**Table of densities of states near the Fermi level for crystals of space group P4/mmm**

For 10 crystals of space group P4/mmm, the table gives densities of states near the Fermi level as calculated with rSCAN in VASP. The crystal structures come from an earlier relaxation with PBE. Unlike the other columns, the mean atomic mass comes from the formula alone.

| crystal | mean atomic mass (u) | DOS within 0.2 eV of the Fermi level (states/eV per atom) |
|---|---|---|
| Mn6Ga2CN | 49.5 | 0.55 |
| Ba2TiVO6 | 46.9 | 0.21 |
| NbRh | 97.9 | 0.80 |
| LaTi2BiO6 | 54.0 | 0.51 |
| WMoN2 | 77.0 | 0.77 |
| Sr2FeNiO6 | 38.6 | 0.36 |
| Sr2TiNbO6 | 41.2 | 0.20 |
| Ba2HfVO6 | 60.0 | 0.21 |
| Ba2ZrVO6 | 51.3 | 0.21 |
| BaAl2SnO6 | 40.6 | 0.19 |

In most cases, the crystals with the higher mean atomic mass also have the higher density of states near the Fermi level. Against this tendency, Ba2HfVO6 has a higher mean atomic mass than Mn6Ga2CN (60.0 u against 49.5 u) and yet a lower density of states near the Fermi level (0.21 states/eV per atom against 0.55 states/eV per atom). Likewise, Ba2TiVO6 combines a higher mean atomic mass than Sr2FeNiO6 (46.9 u against 38.6 u) with a lower density of states near the Fermi level (0.21 states/eV per atom against 0.36 states/eV per atom).